### Calculated Young's modulus and mean nearest-neighbour distance of crystals of space group Amm2 that contain nickel

Calculated values (PET-OMat-S, UPET 0.3.1) of the Young's modulus and mean nearest-neighbour distance are listed for 12 crystals of space group Amm2 that contain nickel.

<table>
<tr><th>crystal</th><th>Young's modulus (GPa)</th><th>mean nearest-neighbour distance (Å)</th></tr>
<tr><td>FeCo3Ni4B4</td><td>288.94</td><td>2.113</td></tr>
<tr><td>Co2Ni4P3</td><td>172.73</td><td>2.221</td></tr>
<tr><td>Ni3PdIr2Si3</td><td>206.18</td><td>2.332</td></tr>
<tr><td>FeNi3Si2</td><td>162.02</td><td>2.354</td></tr>
<tr><td>Fe3Ni5</td><td>270.86</td><td>2.441</td></tr>
<tr><td>Al3Fe2Ni3</td><td>170.28</td><td>2.454</td></tr>
<tr><td>Ni2Pd4Ge3</td><td>101.67</td><td>2.495</td></tr>
<tr><td>Zn3GaNi3As</td><td>81.99</td><td>2.547</td></tr>
<tr><td>Ni5AuSn2</td><td>140.07</td><td>2.598</td></tr>
<tr><td>Ni2CuAu3Sn2</td><td>71.02</td><td>2.622</td></tr>
<tr><td>Hf2NiCu</td><td>107.53</td><td>2.650</td></tr>
<tr><td>In2NiCu2Ag3</td><td>73.71</td><td>2.736</td></tr>
</table>

The mean nearest-neighbour distance tends to be smaller where the Young's modulus is higher. Counterexample: Fe3Ni5 and Co2Ni4P3. Young's modulus: 270.86 GPa and 172.73 GPa. Mean nearest-neighbour distance: 2.441 Å and 2.221 Å. So Fe3Ni5 has the higher Young's modulus and yet the larger mean nearest-neighbour distance. The 4 crystals that contain iron have a mean Young's modulus of 223.03 GPa, the others one of 119.36 GPa.

The calculations say nothing about whether every one of these crystals can be made. Some have only been described on paper.